This table summarises the density and lattice parameter a of 17 crystals of space group Pmm2 that contain oxygen. The values are not measured but were calculated with PET-OMat-S+D3(BJ) in UPET 0.3.1.

```json
[
  {"crystal": "ZrHf3O8", "density (g/cm³)": 9.413, "a (Å)": 3.580},
  {"crystal": "Ta2O5", "density (g/cm³)": 8.313, "a (Å)": 3.851},
  {"crystal": "ZrTi2Pb3O9", "density (g/cm³)": 7.787, "a (Å)": 3.985},
  {"crystal": "BaCaHf2O6", "density (g/cm³)": 7.393, "a (Å)": 4.119},
  {"crystal": "Zr3HfO8", "density (g/cm³)": 7.145, "a (Å)": 3.595},
  {"crystal": "BaZr2PbO6", "density (g/cm³)": 6.980, "a (Å)": 4.190},
  {"crystal": "Ta2NbSbO10", "density (g/cm³)": 6.884, "a (Å)": 3.830},
  {"crystal": "Ta2NbPO10", "density (g/cm³)": 6.565, "a (Å)": 3.681},
  {"crystal": "Ta2NbVO10", "density (g/cm³)": 6.413, "a (Å)": 3.772},
  {"crystal": "ZnSn7O8", "density (g/cm³)": 6.197, "a (Å)": 3.856},
  {"crystal": "HfTiGe2O8", "density (g/cm³)": 6.151, "a (Å)": 3.067},
  {"crystal": "ZnSn5O6", "density (g/cm³)": 6.081, "a (Å)": 3.853},
  {"crystal": "Ba2ZrTiO6", "density (g/cm³)": 6.014, "a (Å)": 4.125},
  {"crystal": "Ba3ZrTi2O9", "density (g/cm³)": 5.971, "a (Å)": 4.085},
  {"crystal": "Zn3CdO4", "density (g/cm³)": 5.899, "a (Å)": 3.319},
  {"crystal": "MgZn3O4", "density (g/cm³)": 4.893, "a (Å)": 3.253},
  {"crystal": "RbYTeO", "density (g/cm³)": 4.005, "a (Å)": 3.873}
]
```

Within this set, the largest lattice parameter a belongs to BaZr2PbO6 (4.190 Å), while the smallest lattice parameter a is found for HfTiGe2O8 (3.067 Å). The table offers no clear connection between the lattice parameter a of a crystal and its density. A calculation of this type says nothing about whether a given crystal can be made, and some of those listed here exist only on paper.